Data on distance to the site's neighbours, maximum gap near the Fermi level and change in volume per atom for tin-doped crystals that contain bismuth

Covered here: 12 tin-doped crystals that contain bismuth, each with its distance to the site's neighbours, maximum gap near the Fermi level and change in volume per atom as calculated by PBEsol in VASP.

```
crystal     crystal structure                                                                defect  mean distance to neighbours (Å)  max. gap near the Fermi level (eV)  change in volume (%)
Li2BiAsO6                  R3                                            Sn-doped, cell of 40 atoms                            2.082                                 1.6                 2.858
Al3GaBiSb3               Pmm2                                            Sn-doped, cell of 32 atoms                            2.857                                 0.3                 2.300
ScBiO3                    R3c                                            Sn-doped, cell of 30 atoms                            2.096                                 2.9                 0.620
BaMg2Bi2                P-3m1                                            Sn-doped, cell of 30 atoms                            2.884                                 0.5                −0.313
ZrCoBi           half-Heusler                                            Sn-doped, cell of 24 atoms                            2.642                                 1.0                −0.331
AlBiO3                    R3c                                            Sn-doped, cell of 40 atoms                            2.311                                 1.3                −0.414
CaMg2Bi2                P-3m1                                            Sn-doped, cell of 30 atoms                            2.997                                 0.5                −0.535
KBiF6                P4_2/mcm                                            Sn-doped, cell of 32 atoms                            1.987                                 2.9                −0.662
Na3BiO4                  P2/c                                            Sn-doped, cell of 32 atoms                            2.105                                 1.6                −0.846
NbZn2BiN4                  Pm  Sn-doped, −0.75% biaxial strain in the (010) plane, cell of 32 atoms                            2.198                                 0.7                −1.000
Li2NbBiO6                  R3                                            Sn-doped, cell of 40 atoms                            2.090                                 1.6                −1.031
LaBiO3                    R3c                                            Sn-doped, cell of 30 atoms                            2.275                                 1.3                −1.952
```

Sorting by distance to the site's neighbours shows a tendency: the larger the distance to the site's neighbours, the smaller the maximum gap near the Fermi level, with some departures. Consider Sn-doped ScBiO3 and Sn-doped Li2BiAsO6. Although the distance to the site's neighbours of Sn-doped ScBiO3 is larger (2.096 Å against 2.082 Å), its maximum gap near the Fermi level is larger: 2.9 eV against 1.6 eV. Mean distance to the site's neighbours: 2.160 Å for the 6 crystals that contain oxygen, 2.594 Å for the others.